Calculated values of substitution energy and gap between filled and empty levels for point defects in crystals that contain gold

Using PBEsol in the unnamed plane-wave code, we calculate the substitution energy and gap between filled and empty levels for each of 10 point defects in crystals that contain gold. The table shows the values.

```json
[
  {"crystal": "NbAu3Te4", "crystal structure": "P-43m", "defect": "Se-doped, cell of 32 atoms", "substitution energy (eV)": -0.2, "gap between filled and empty levels (eV)": 1.0},
  {"crystal": "AuBr", "crystal structure": "–", "defect": "I-doped, sheet, cell of 36 atoms", "substitution energy (eV)": 0.0, "gap between filled and empty levels (eV)": 2.0},
  {"crystal": "LaYCuAuO4", "crystal structure": "P-6m2", "defect": "Mn-doped, cell of 48 atoms", "substitution energy (eV)": 0.2, "gap between filled and empty levels (eV)": 0.2},
  {"crystal": "BaAu2SnS4", "crystal structure": "C222_1", "defect": "In-doped, cell of 32 atoms", "substitution energy (eV)": 0.2, "gap between filled and empty levels (eV)": 0.0},
  {"crystal": "Cs4AgAu3O4", "crystal structure": "Fmm2", "defect": "Co-doped, cell of 36 atoms", "substitution energy (eV)": 0.3, "gap between filled and empty levels (eV)": 0.3},
  {"crystal": "AlAuAsBr", "crystal structure": "Cc", "defect": "Ga-doped, cell of 32 atoms", "substitution energy (eV)": 0.5, "gap between filled and empty levels (eV)": 1.4},
  {"crystal": "LaAuPb", "crystal structure": "P6_3mc", "defect": "Ce-doped, cell of 24 atoms", "substitution energy (eV)": 0.6, "gap between filled and empty levels (eV)": 0.0},
  {"crystal": "Sc2Au2GeSn", "crystal structure": "P-4m2", "defect": "Mg-doped, cell of 24 atoms", "substitution energy (eV)": 1.3, "gap between filled and empty levels (eV)": 0.0},
  {"crystal": "Zr2AuIrSn2", "crystal structure": "R3m", "defect": "Ru-doped, cell of 24 atoms", "substitution energy (eV)": 1.4, "gap between filled and empty levels (eV)": 0.0},
  {"crystal": "Y2AgAuO4", "crystal structure": "P-6m2", "defect": "Sn-doped, cell of 32 atoms", "substitution energy (eV)": 6.1, "gap between filled and empty levels (eV)": 0.0}
]
```

Among the crystals that contain tin, 3 in all, the mean gap between filled and empty levels is 0.0 eV. For the rest it is 0.7 eV. The gap between filled and empty levels tends to fall as the substitution energy rises: where the substitution energy is higher, the gap between filled and empty levels is mostly smaller. Ga-doped AlAuAsBr and Mn-doped LaYCuAuO4 go against this tendency: Ga-doped AlAuAsBr has the higher substitution energy (0.5 eV against 0.2 eV), yet its gap between filled and empty levels is larger, 1.4 eV against 0.2 eV. Each defect is neutral, and its energy counts atoms exchanged with the pure elements.